Computed values of density of states near the Fermi level, formation energy and volume per atom for crystals of space group I4mm

The following table gives 10 crystals of space group I4mm together with their density of states near the Fermi level, formation energy and volume per atom, as obtained from PBE calculations run in VASP 6.6.1.

```
crystal	DOS within 0.2 eV of the Fermi level (states/eV per atom)	formation energy (eV/atom)	volume per atom (Å³)
SrCaMoO4	0.358	-2.49	13.784
NaLaIrO4	0.527	-1.83	13.607
RbLaIrO4	0.609	-1.76	14.595
ScGaInAs3	0.405	-0.42	22.523
VMo2Si5Ge	0.278	-0.41	13.658
NbVWSi6	0.289	-0.41	13.768
SrAgSi3	0.234	-0.19	19.995
SrCdSi3	0.318	-0.08	21.613
Ti2CoCu3W2	0.860	0.07	13.983
WSnSe5	0.432	0.08	47.627
```

We looked for a connection between density of states near the Fermi level and volume per atom in these data but found none that is clear. The 4 crystals that contain silicon have a mean density of states near the Fermi level of 0.280 states/eV per atom, while the rest average 0.532 states/eV per atom. At one end of the range is Ti2CoCu3W2, whose density of states near the Fermi level is highest in the table at 0.860 states/eV per atom, and at the other end is SrAgSi3, whose density of states near the Fermi level is lowest, at 0.234 states/eV per atom.